## Computed maximum atomic spin moment and gap between filled and empty levels of point defects in crystals that contain boron

The following table gives the maximum atomic spin moment and gap between filled and empty levels for 6 point defects in crystals that contain boron. These values come from LDA calculations carried out in GPAW. All structures used here were relaxed beforehand with PBEsol.

| crystal | crystal structure | defect | max. spin moment of an atom (μB) | gap between filled and empty levels (eV) |
|---|---|---|---|---|
| GaBO3 | R-3c | B vacancy, cell of 39 atoms | 0.5 | 0.198 |
| AlBN2 | Pm | N interstitial, cell of 33 atoms | 0.2 | 0.219 |
| Al3GaB2N6 | Cm | B vacancy (site 2 of 2), cell of 35 atoms | 0.2 | 0.015 |
| BaGaBH2O3 | P6_3/m | 25% Ge | 0.1 | 0.196 |
| LiBO2 | I-42d | 12.5% Zn | 0.1 | 0.084 |
| B2O3 | P3_121 | B interstitial, cell of 46 atoms | 0.1 | 0.578 |

Ordering the crystals by gap between filled and empty levels does not produce a recognizable trend in the maximum atomic spin moment.